Calculated density of states near the Fermi level and maximum atomic spin moment for single layers

The table lists the density of states near the Fermi level and maximum atomic spin moment of 9 single layers, calculated with LDA in CP2K. We relax all structures with PBE+D3(BJ) before these calculations.

```
crystal    DOS within 0.2 eV of the Fermi level (states/eV per atom)  max. spin moment of an atom (μB)
Ni2PBr2Cl                                                        0.4                             0.716
Fe2PBr                                                           0.6                             2.560
Mg3CuCl8                                                         0.6                             0.100
ZrVAs2Cl2                                                        0.6                             1.126
CoO2                                                             0.7                             0.800
TiBr3                                                            0.8                             1.059
V2CO2                                                            0.8                             0.426
VBrO                                                             0.8                             2.113
VClO                                                             0.9                             2.102
```

Fe2PBr has the largest maximum atomic spin moment in the table, at 2.560 μB, and Mg3CuCl8 the smallest, at 0.100 μB. The table shows no clear relation between the density of states near the Fermi level and the maximum atomic spin moment.